Here we collect calculated density and mean nearest-neighbour distance for 7 crystals that contain cadmium. The calculations used PET-OMat-S and were run in UPET 0.3.1.

```
crystal     structure  density (g/cm³)  mean nearest-neighbour distance (Å)
MgZnCdTe3        P3m1             4.84                               2.7600
Cd5Te2S3        I-4m2             5.07                               2.6697
CdCu2Sn         P-6m2             7.84                               2.6091
CdPb2SeS2        P3m1             7.17                               2.9003
CdCu2SiS4        Ama2             4.00                               2.2285
MnZn2Cd3O6         Cm             5.75                               2.0702
NaCdCuTe2       P-4m2             5.18                               2.8612
```

Looking at the density column, the largest value is 7.84 g/cm³ for CdCu2Sn and the smallest is 4.00 g/cm³ for CdCu2SiS4. Sorting the table by mean nearest-neighbour distance does not bring the density into any recognizable order. The mean density is 5.03 g/cm³ for the 3 crystals that contain tellurium and 6.19 g/cm³ for all others.

Whether all of these crystals can be made is not something these calculations show, and some of them exist only on paper.